## Table of band gap, electron affinity and ionisation energy for films that contain calcium

Table below has 6 films that contain calcium. Columns: band gap, electron affinity and ionisation energy. All values calculated with LDA in VASP 6.6.1. Before these runs, all structures were relaxed with r2SCAN.

| crystal | crystal structure | film | band gap (eV) | electron affinity (eV) | ionisation energy (eV) |
|---|---|---|---|---|---|
| CaRu2O6(11-20) | P-31m | 10.4 Å | 0.2 | 5.34 | 5.57 |
| SrCaTi2O6(100) | I-42m | 10.8 Å | 2.5 | 4.09 | 6.58 |
| CaZnF4(001) | I4_1/a | 11.0 Å | 4.9 | 3.76 | 8.63 |
| Ca2AuN(110) | Cmcm | 3.4 Å | 0.6 | 2.34 | 2.96 |
| CaSO4(100) | Cmcm | 7.0 Å | 5.6 | 2.14 | 7.78 |
| CaH2(010) | Pnma | 7.1 Å | 2.9 | 1.83 | 4.73 |

The ionisation energy of CaZnF4(001) is the highest here, 8.63 eV. That of Ca2AuN(110) is the lowest, 2.96 eV. Where the ionisation energy is higher, the band gap is mostly larger as well. Compare CaRu2O6(11-20) and Ca2AuN(110). CaRu2O6(11-20) has the higher ionisation energy, 5.57 eV against 2.96 eV. But its band gap is smaller, 0.2 eV against 0.6 eV.